For 7 crystals of space group Pmm2 that contain selenium I have put together the band gap and Young's modulus below. None of these numbers are measured. They come from r2SCAN calculations run in GPAW 26.7.0.

```
crystal      band gap (eV)  Young's modulus (GPa)
ZnCdHg2SeS3          0.583                  49.02
ZnHgSeS              0.549                  56.31
ZnHgTeSe             0.268                  49.72
Zn2Hg2SeS3           0.765                  58.88
Cd2Hg2SeS3           0.499                  41.82
ZnCdTeSe             1.037                  52.65
ZnCdSeS              1.457                  61.11
```

On the whole, the Young's modulus goes up with the band gap: where the band gap is larger, the Young's modulus is mostly higher too. An example that does not fit is ZnCdHg2SeS3, whose band gap of 0.583 eV is larger than the 0.549 eV of ZnHgSeS, while its Young's modulus, at 49.02 GPa, is lower than the 56.31 GPa of ZnHgSeS. ZnCdSeS has the largest band gap in the table, at 1.457 eV. The smallest band gap belongs to ZnHgTeSe, at 0.268 eV. If you separate out the 4 crystals that contain cadmium, their mean band gap is 0.894 eV, compared with 0.527 eV for the rest.